Outward shift of the neighbours and density of states near the Fermi level calculated for point defects in crystals that contain carbon

The outward shift of the neighbours and density of states near the Fermi level shown here were obtained from PBEsol calculations in GPAW for 12 point defects in crystals that contain carbon.

```
crystal      crystal structure                                                                defect  mean outward shift of neighbours (Å)  DOS within 0.4 eV of the Fermi level (states/eV per atom)
Ti2C                     Fd-3m                                          Ti vacancy, cell of 23 atoms                                  0.06                                                       0.71
GaMo2C                P6_3/mmc                                   Ga-on-Mo antisite, cell of 32 atoms                                 -0.04                                                       0.58
NbWC2                    P-6m2                                    W-on-Nb antisite, cell of 32 atoms                                 -0.03                                                       0.37
WSiC2                     P3m1                    C vacancy (next to 1 Si and 3 W), cell of 31 atoms                                 -0.18                                                       0.33
Ge2Sn3C                   P3m1                            Sn vacancy (next to 1 C), cell of 23 atoms                                 -0.10                                                       0.33
Si2GeC                    P3m1  Ge vacancy, +2% biaxial strain in the (0001) plane, cell of 35 atoms                                  0.24                                                       0.21
Si4Ge3Sn2C3               P3m1                            Si vacancy (site 2 of 4), cell of 35 atoms                                 -0.01                                                       0.18
Ge6SnC                    P3m1                            Ge vacancy (site 6 of 6), cell of 31 atoms                                 -0.20                                                       0.15
Si4Ge2SnC3                P3m1                      Sn-on-C antisite (site 2 of 3), cell of 30 atoms                                  0.47                                                       0.15
Si3GeSnC3                 P3m1                                   Sn-on-Ge antisite, cell of 32 atoms                                  0.48                                                       0.14
SiC                     I4/mmm    C vacancy, +2% biaxial strain in the (001) plane, cell of 31 atoms                                  0.07                                                       0.11
SiGeC                     Imm2                  Si vacancy (next to 2 Ge and 2 Si), cell of 29 atoms                                 -0.28                                                       0.01
```

Across the table, the outward shift of the neighbours did not follow the density of states near the Fermi level in any clear way. Splitting the table into the 7 crystals that contain silicon and the rest gave a mean density of states near the Fermi level of 0.16 states/eV per atom for the first group and 0.43 states/eV per atom for the second.